## Worked example: substitution energy, density of states near the Fermi level and distance to the site's neighbours of point defects in crystals that contain silicon

Using the unnamed code with PBEsol, substitution energy, density of states near the Fermi level and distance to the site's neighbours were computed for 6 point defects in crystals that contain silicon, and these values make up the table below.

\begin{tabular}{lrrrrr}
\hline
crystal & crystal structure & defect & substitution energy (eV) & DOS within 0.4 eV of the Fermi level (states/eV per atom) & mean distance to neighbours (Å) \\
\hline
CePd2Si2 & I4/mmm & Al-doped, −1.6\% biaxial strain in the (001) plane, cell of 25 atoms & 0.67 & 1.60 & 2.4655 \\
CoNi2Si6 & Immm & Cu-doped, cell of 36 atoms & 0.82 & 0.21 & 2.4461 \\
Ni8Si3Ge & Pm & Ti-doped, cell of 24 atoms & 0.48 & 0.54 & 2.6099 \\
Ti3VSi4 & Pmmm & Hf-doped, cell of 32 atoms & 0.39 & 0.64 & 2.7875 \\
W2MoSi4Ge2 & Fmm2 & V-doped, cell of 27 atoms & -0.33 & 0.23 & 2.6058 \\
NbSi5C6 & P3m1 & B-doped, cell of 48 atoms & 1.81 & 0.23 & 1.9326 \\
\hline
\end{tabular}

Of all entries, Hf-doped Ti3VSi4 shows the largest distance to the site's neighbours (2.7875 Å), while B-doped NbSi5C6 shows the smallest (1.9326 Å). Substitution energy and distance to the site's neighbours tend to move in opposite directions here, a higher substitution energy mostly coming with a smaller distance to the site's neighbours. Compare Ti-doped Ni8Si3Ge with V-doped W2MoSi4Ge2. With 0.48 eV against -0.33 eV, Ti-doped Ni8Si3Ge has the higher substitution energy, and still its distance to the site's neighbours is larger: 2.6099 Å against 2.6058 Å.